# Computed mean nearest-neighbour distance and surface energy for a set of films with (11-20) faces that contain chlorine

In what follows, 9 films with (11-20) faces that contain chlorine are compared by their mean nearest-neighbour distance and surface energy, all calculated with PET-OMAD-S in UPET 0.3.1.

| crystal | crystal structure | film | mean nearest-neighbour distance (Å) | surface energy (J/m²) |
|---|---|---|---|---|
| LiCuBrCl(11-20) | P3m1 | 15.5 Å | 2.31 | 0.044 |
| RbLaCl4(11-20) | R-3m | 5.1 Å | 2.83 | 0.056 |
| Ca2BrCl3(11-20) | P-6m2 | 9.4 Å | 2.64 | 0.117 |
| MgCdAsCl(11-20) | P3m1 | 8.8 Å | 2.51 | 0.170 |
| Na4TlBrCl4(11-20) | R-3m | 8.1 Å | 2.75 | 0.276 |
| Na2BrCl(11-20) | R-3m | 10.4 Å | 2.78 | 0.322 |
| RbBa2PCl2(11-20) | P-6m2 | 8.9 Å | 3.06 | 0.377 |
| Ca2SbCl(11-20) | P3m1 | 4.6 Å | 2.78 | 0.427 |
| Ti2NCl(11-20) | P-6m2 | 9.0 Å | 2.15 | 1.132 |

With 1.132 J/m², Ti2NCl(11-20) has the highest surface energy in the table, and LiCuBrCl(11-20) has the lowest, at 0.044 J/m². Within this set, knowing the mean nearest-neighbour distance gives no clear indication of the surface energy.